For 7 point defects in crystals that contain carbon we tabulate the outward shift of the neighbours, defect formation energy, maximum shift of a host atom and maximum gap near the Fermi level. These are computed results, obtained with PBEsol using GPAW 26.7.0.

```
crystal  crystal structure                                      defect  mean outward shift of neighbours (Å)  defect formation energy (eV)  max. shift of a host atom (Å)  max. gap near the Fermi level (eV)
C                  diamond                 C vacancy, cell of 53 atoms                                  0.12                          6.23                           0.12                                2.00
HfSiC2                 R3m         Si-on-Hf antisite, cell of 28 atoms                                 −0.18                          0.03                           0.22                                1.22
B4C                   R-3m   C vacancy (2-fold site), cell of 29 atoms                                  0.25                          0.48                           0.25                                1.11
TiSi3C4               Pmm2                Ti vacancy, cell of 31 atoms                                 −0.17                          6.42                           0.88                                0.51
SiC                 P6_3mc  Si vacancy (site 2 of 3), cell of 47 atoms                                  0.26                          6.77                           0.31                                0.43
VAlC2                  R3m                 V vacancy, cell of 27 atoms                                  0.35                          8.13                           0.72                                0.38
Si5GeC6               P3m1   C vacancy (site 4 of 6), cell of 47 atoms                                  0.00                          3.90                           0.13                                0.29
```

The defect formation energy and the outward shift of the neighbours tend to rise together: a higher defect formation energy mostly goes with a larger outward shift of the neighbours. The trend does not hold for the Ti vacancy in TiSi3C4 and the C vacancy in B4C. Although the defect formation energy of the Ti vacancy in TiSi3C4 is higher (6.42 eV against 0.48 eV), its outward shift of the neighbours of −0.17 Å is smaller than the 0.25 Å of the C vacancy in B4C. Averaged over the 4 crystals that contain silicon, the outward shift of the neighbours is −0.02 Å. For the remaining crystals it is 0.24 Å. The largest outward shift of the neighbours in the table belongs to the V vacancy in VAlC2, at 0.35 Å, and the smallest to the Si-on-Hf antisite in HfSiC2, at −0.18 Å.